Crystals of three elements: minimum direct gap, effective hole mass and formation energy

rVV10 calculations performed in VASP provide the minimum direct gap, effective hole mass and formation energy of the 9 crystals of three elements collected here.

```
crystal   structure  minimum direct gap (eV)  hole mass (mₑ)  formation energy (eV/atom)
MgGeO2       P4/nmm                      2.2            1.14                       -1.89
MgSc2Se4       R-3m                      1.8            1.36                       -1.34
ZnGeO2       P4/nmm                      2.1            0.93                       -1.20
Sc2SnTe4       R-3m                      0.8            0.49                       -0.87
Bi4Se3S3         Pm                      1.1            0.77                       -0.42
BiTeS2           C2                      0.5            0.49                       -0.23
SiBiTe3         R-3                      0.4            0.25                       -0.16
WMoTe4         C2/m                      0.9            1.42                       -0.07
H3SeC4       P2_1/c                      2.3            2.33                        0.08
```

The effective hole mass ranges from 0.25 mₑ for SiBiTe3 to 2.33 mₑ for H3SeC4. Minimum direct gap and effective hole mass are positively correlated in this set: crystals whose minimum direct gap is larger mostly have a larger effective hole mass.

Compared with WMoTe4, ZnGeO2 combines a larger minimum direct gap (2.1 eV versus 0.9 eV) with a smaller effective hole mass (0.93 mₑ versus 1.42 mₑ), contrary to the tendency stated above. The 3 crystals that contain bismuth have a mean effective hole mass of 0.50 mₑ, compared with 1.28 mₑ for the others.